Band gap and effective hole mass in a set of crystals that contain tantalum

The following table contains calculated values: the band gap and effective hole mass of 8 crystals that contain tantalum, obtained with PBE in CP2K. The crystal structures had been relaxed with PBEsol before these calculations. The column with the mean atomic mass requires no calculation, since it is determined by the formula alone.

\begin{tabular}{lrrr}
\hline
crystal & band gap (eV) & mean atomic mass (u) & hole mass (mₑ) \\
\hline
TaNbFe2O8 (Imm2) & 0.562 & 42.79 & 2.51 \\
Ta2NbN5 (Cmc2\_1) & 1.024 & 65.61 & 0.56 \\
LiTa2AgO6 (R32) & 2.120 & 57.27 & 1.95 \\
RbLiTaNbO6 (R3m) & 2.398 & 46.23 & 1.56 \\
Li2TaSbO6 (R-3) & 3.000 & 41.26 & 2.04 \\
LuY5Ta2O14 (C2/m) & 3.477 & 54.79 & 2.24 \\
YScTaNbO8 (P2) & 3.761 & 44.64 & 2.31 \\
ScHf2TaO8 (I-4) & 3.779 & 59.24 & 1.66 \\
\hline
\end{tabular}

The mean atomic mass and the effective hole mass tend to move in opposite directions: where the mean atomic mass is higher, the effective hole mass is usually smaller. Not every pair follows this pattern. For LiTa2AgO6 the mean atomic mass is 57.27 u and for RbLiTaNbO6 it is 46.23 u, so LiTa2AgO6 has the higher mean atomic mass, yet the effective hole mass of LiTa2AgO6, 1.95 mₑ, is larger than the 1.56 mₑ of RbLiTaNbO6. The effective hole mass is largest for TaNbFe2O8, at 2.51 mₑ, and smallest for Ta2NbN5, at 0.56 mₑ.